Below are the minimum direct gap, mean nearest-neighbour distance, electron affinity and surface energy of 8 films that contain cadmium. All values were calculated with PBEsol using Quantum ESPRESSO.

```
crystal            crystal structure   film  minimum direct gap (eV)  mean nearest-neighbour distance (Å)  electron affinity (eV)  surface energy (J/m²)
CdHgTeSe(11-20)                 P3m1  6.7 Å                      1.3                                 2.65                    4.24                    0.2
HgCdTe2(100)                  Pmn2_1  6.9 Å                      1.4                                 2.77                    3.88                    0.2
CdAg2SiTe4(100)                I-42m  6.3 Å                      1.5                                 2.61                    3.66                    0.2
Cd5Te2SeS2(11-20)                R3m  8.7 Å                      1.4                                 2.59                    4.19                    0.3
CdHgS2(11-20)                   P3m1  8.3 Å                      1.3                                 2.48                    4.56                    0.3
CdHg2S3(11-20)                  P3m1  6.2 Å                      1.1                                 2.48                    4.53                    0.3
Zn4CdSeS4(11-20)                 R3m  3.9 Å                      2.5                                 2.28                    3.50                    0.4
ZnCdO2(010)                       Cm  6.8 Å                      0.9                                 1.97                    5.05                    0.9
```

- Of the crystals in the table, Zn4CdSeS4(11-20) has the largest minimum direct gap, at 2.5 eV, and ZnCdO2(010) the smallest, at 0.9 eV.
- As a rough rule here, the larger the minimum direct gap, the smaller the electron affinity.
- A case that breaks the pattern is CdHgS2(11-20) next to CdHg2S3(11-20). Its minimum direct gap is larger, 1.3 eV compared with 1.1 eV, and still its electron affinity is larger, 4.56 eV compared with 4.53 eV.